# Results for platinum vacancies in crystals that contain platinum: maximum shift of a host atom and density of states near the Fermi level

We calculate maximum shift of a host atom and density of states near the Fermi level for 10 platinum vacancies in crystals that contain platinum with PBE, running VASP, and list the results below.

| crystal | crystal structure | defect | max. shift of a host atom (Å) | DOS within 0.4 eV of the Fermi level (states/eV per atom) |
|---|---|---|---|---|
| PtSi4 | P4/nbm | Pt vacancy, cell of 39 atoms | 0.25 | 0.4 |
| AlCuPt2 | P4/mmm | Pt vacancy, cell of 31 atoms | 0.07 | 0.2 |
| Pt | I4/mmm | Pt vacancy, −1% biaxial strain in the (001) plane, cell of 26 atoms | 0.07 | 1.5 |
| LiPdPt6 | P4/mmm | Pt vacancy (next to 4 Pd and 8 Pt), cell of 31 atoms | 0.10 | 1.1 |
| CuPt7 | Fm-3m | Pt vacancy (next to 2 Cu and 10 Pt), cell of 31 atoms | 0.09 | 1.2 |
| Li2PtSb | F-43m | Pt vacancy, cell of 31 atoms | 0.07 | 0.3 |
| Pt2Si3 | P6_3/mmc | Pt vacancy, cell of 39 atoms | 0.71 | 0.3 |
| NiPt3Si4 | I4mm | Pt vacancy (6-fold site), cell of 31 atoms | 0.20 | 0.3 |
| PtSb | NiAs type | Pt vacancy, cell of 31 atoms | 0.20 | 0.5 |
| Al3Pt2 | P-3m1 | Pt vacancy, cell of 29 atoms | 0.09 | 0.2 |

Averaged over the 3 crystals that contain silicon, the maximum shift of a host atom is 0.39 Å, against 0.10 Å for the rest. In this table the density of states near the Fermi level and the maximum shift of a host atom show no clear relation.